### Net spin moment per atom, density of states near the Fermi level and surface energy of films with (110) faces

Using GPAW 26.7.0 at the PBEsol level, we obtain the net spin moment per atom, density of states near the Fermi level and surface energy for 11 films with (110) faces. The table below summarizes them.

| crystal | crystal structure | film | net moment per atom (μB) | DOS within 0.2 eV of the Fermi level (states/eV per atom) | surface energy (J/m²) |
|---|---|---|---|---|---|
| ZrGaCo2(110) | Heusler | 6.3 Å | 0.000 | 0.698 | 2.00 |
| TiCrN2(110) | P4/mmm | 6.2 Å | 0.685 | 0.507 | 1.39 |
| CoCu3(110) | P4/mmm | 7.0 Å | 0.434 | 0.713 | 2.01 |
| NbZn2Fe(110) | P4/mmm | 5.8 Å | 0.588 | 0.791 | 2.04 |
| MnGa(110) | P4/mmm | 11.3 Å | 1.294 | 0.655 | 1.73 |
| MnNi(110) | CsCl type | 12.2 Å | 2.151 | 0.659 | 2.04 |
| MnAl2Fe(110) | P4/mmm | 6.1 Å | 1.034 | 1.126 | 2.27 |
| HfCo(110) | CsCl type | 13.2 Å | 0.153 | 0.786 | 1.88 |
| Mn2AlAu(110) | Pmmm | 9.0 Å | 1.663 | 0.846 | 1.52 |
| V2FeRu(110) | P4/mmm | 4.1 Å | 0.000 | 0.880 | 2.60 |
| MnFe2Ni3(110) | Pmmm | 4.0 Å | 1.910 | 0.879 | 2.42 |

For the density of states near the Fermi level, MnAl2Fe(110) marks the upper end of the table at 1.126 states/eV per atom, and TiCrN2(110) marks the lower end at 0.507 states/eV per atom. Crystals with a higher density of states near the Fermi level mostly have a higher surface energy as well. Compare Mn2AlAu(110) with MnNi(110). The density of states near the Fermi level of Mn2AlAu(110) is higher (0.846 states/eV per atom against 0.659 states/eV per atom), while its surface energy is lower (1.52 J/m² against 2.04 J/m²). Averaged over the 4 crystals that contain iron, the density of states near the Fermi level is 0.919 states/eV per atom. For the rest of the table it is 0.695 states/eV per atom.